The values in the following table are minimum optical phonon frequency, mean nearest-neighbour distance and maximum zone-centre phonon frequency without LO shift for 14 crystals of space group R-3, all computed with rigid-ion Morse in LAMMPS.

| crystal | min. optical phonon at Γ (cm⁻¹) | mean nearest-neighbour distance (Å) | max. phonon at Γ, no LO shift (cm⁻¹) |
|---|---|---|---|
| MgSiO3 | 194.92 | 1.7578 | 918.61 |
| MgGeO3 | 201.80 | 1.8793 | 864.41 |
| TiZnO3 | 141.26 | 1.9222 | 798.82 |
| CrFeO3 | 222.35 | 1.9222 | 850.60 |
| SiSn3O8 | 110.04 | 1.9234 | 826.50 |
| MgTiO3 | 214.95 | 1.9290 | 796.64 |
| GeSn3O8 | 121.00 | 1.9657 | 815.28 |
| ZnSnO3 | 128.87 | 2.0128 | 755.57 |
| Ba2Zr2Ti3O12 | 95.95 | 2.0148 | 812.62 |
| CoSnO3 | 134.28 | 2.0205 | 744.35 |
| MgSnO3 | 166.32 | 2.0207 | 751.45 |
| ZrNiO3 | 152.43 | 2.0697 | 789.13 |
| ZrCoO3 | 136.29 | 2.0736 | 774.44 |
| CaZrO3 | 212.65 | 2.1341 | 760.25 |

The largest mean nearest-neighbour distance in the table belongs to CaZrO3 (2.1341 Å), the smallest to MgSiO3 (1.7578 Å). Crystals with a larger mean nearest-neighbour distance tend to have a lower maximum zone-centre phonon frequency without LO shift, though not in every case.

The tendency does not hold for ZrNiO3 and ZnSnO3. Although ZrNiO3 has the larger mean nearest-neighbour distance, 2.0697 Å compared with 2.0128 Å, its maximum zone-centre phonon frequency without LO shift of 789.13 cm⁻¹ is higher than the 755.57 cm⁻¹ of ZnSnO3. Down the group the mean nearest-neighbour distance increases step by step: MgSiO3 1.7578 Å, MgGeO3 1.8793 Å, MgSnO3 2.0207 Å.